# Crystals that contain iron: calculated maximum atomic spin moment and density

The table lists the maximum atomic spin moment and density of 13 crystals that contain iron, calculated at the PBE level with VASP 6.6.1.

```
crystal         structure  max. spin moment of an atom (μB)  density (g/cm³)
LuFe2O4              C2/m                               3.6              6.8
MnAlFe2           Heusler                               2.3              7.1
Fe2Pd9Pt           P4/mmm                               3.3             11.7
AlFe3C              Pm-3m                               1.1              6.5
Mn2Fe2Ni3Pt9       I4/mmm                               3.8             15.7
FePtB                  Cm                               2.4             13.0
FeCoMo4B4            P4/m                               1.8              8.6
KCr2FeO8             C2/m                               3.9              2.8
FeSi          zinc blende                               1.3              4.0
ScFeGe              P-62m                               2.0              6.0
ScMn3Fe3Sn6          P6mm                               2.4              8.0
Hf3Fe8W              P3m1                               1.7             11.9
Y2Al3Fe              R-3m                               2.2              4.5
```

Among the crystals considered, Mn2Fe2Ni3Pt9 has the highest density (15.7 g/cm³), while KCr2FeO8 has the lowest (2.8 g/cm³). Within this table, no clear relation between the maximum atomic spin moment and the density is apparent. The mean density is 13.5 g/cm³ for the 3 crystals that contain platinum and 6.6 g/cm³ for all others.

As PBE commonly overestimates volumes by a small amount, the derived densities tend to fall slightly short of measurement.